Calculated with r2SCAN in VASP 6.6.1, the volume per atom and density of 9 crystals of space group Fd-3m are collected in the table below. The column of mean atomic mass needs no calculation, since it follows from the formula.

| crystal | volume per atom (Å³) | density (g/cm³) | mean atomic mass (u) |
|---|---|---|---|
| AlH3 | 11.3 | 1.1 | 8 |
| B | 7.7 | 2.3 | 11 |
| As2O3 | 17.3 | 3.8 | 40 |
| TiSi | 14.3 | 4.4 | 38 |
| NaIn | 24.5 | 4.7 | 69 |
| InAs | 22.5 | 7.0 | 95 |
| Ce2CoH | 19.0 | 7.4 | 85 |
| NiGe | 13.2 | 8.3 | 66 |
| LiW | 14.8 | 10.7 | 95 |

- Of all entries, NaIn shows the largest volume per atom and B the smallest, with 24.5 Å³ and 7.7 Å³ respectively.
- Crystals with a larger volume per atom mostly have a higher mean atomic mass as well.
- With a volume per atom of 24.5 Å³, NaIn exceeds LiW (14.8 Å³) in this respect, yet the mean atomic mass of NaIn, 69 u, is lower than that of LiW, 95 u.